Crystals of space group Pm: mean nearest-neighbour distance and density

Values of mean nearest-neighbour distance and density are given for 10 crystals of space group Pm. All were calculated with MACE-MPA-0 in MACE 0.3.16. Not all of the crystals listed are necessarily obtainable, and calculations of this kind cannot decide this. Some exist only on paper.

| crystal | mean nearest-neighbour distance (Å) | density (g/cm³) |
|---|---|---|
| CoAg2Sn | 2.672 | 9.37 |
| Sc2TaVAl2As2 | 2.582 | 6.32 |
| Co2Pd5Pt | 2.638 | 12.10 |
| TaV2BiO10 | 1.843 | 5.38 |
| ZrHfSnPb3O9 | 2.121 | 8.68 |
| MnNiB2P2 | 2.016 | 5.18 |
| ZnBe2CdO4 | 1.768 | 5.30 |
| Zr2HfPdSi4 | 2.544 | 7.11 |
| Al3InP4 | 2.399 | 3.00 |
| Zr2TiMoSi4 | 2.524 | 5.67 |

The highest density in the table belongs to Co2Pd5Pt (12.10 g/cm³), the lowest density to Al3InP4 (3.00 g/cm³). The table shows a tendency for the density to be higher in crystals whose mean nearest-neighbour distance is larger. The tendency does not hold in every case. Compare Al3InP4 and TaV2BiO10: the former has the larger mean nearest-neighbour distance (2.399 Å against 1.843 Å), but its density is lower (3.00 g/cm³ against 5.38 g/cm³).